### Table of density of states near the Fermi level and Fermi velocity for crystals of space group P4/mmm

Below are the density of states near the Fermi level and Fermi velocity of 11 crystals of space group P4/mmm. The calculations used PBEsol as implemented in FLEUR. All structures had been relaxed beforehand with PBE. No calculation is needed for the mean atomic mass, since the formula determines it.

| crystal | DOS within 0.2 eV of the Fermi level (states/eV per atom) | mean atomic mass (u) | mean Fermi velocity (×10⁵ m/s) |
|---|---|---|---|
| MnAl2Ag | 0.469 | 54 | 4.0 |
| TiTaGe2 | 0.819 | 94 | 3.9 |
| TiTaAg2 | 1.014 | 111 | 4.2 |
| ZrCrRu2 | 1.102 | 86 | 2.3 |
| CdPbSe2 | 0.172 | 119 | 5.9 |
| Ti2CoCu | 1.267 | 55 | 2.3 |
| Ti2AlGa | 0.818 | 48 | 3.5 |
| TiTa | 1.602 | 114 | 3.4 |
| Fe2PtRu | 1.653 | 102 | 2.1 |
| La2InCu | 1.156 | 114 | 2.6 |
| Li2MgSb | 0.213 | 40 | 8.2 |

Li2MgSb has the highest Fermi velocity in the table, 8.2 ×10⁵ m/s, and Fe2PtRu has the lowest Fermi velocity, 2.1 ×10⁵ m/s. The Fermi velocity and the density of states near the Fermi level tend to move in opposite directions: a higher Fermi velocity usually comes with a lower density of states near the Fermi level. TiTa and ZrCrRu2 go against this tendency. TiTa has the higher Fermi velocity (3.4 ×10⁵ m/s against 2.3 ×10⁵ m/s), yet its density of states near the Fermi level is higher: 1.602 states/eV per atom against 1.102 states/eV per atom.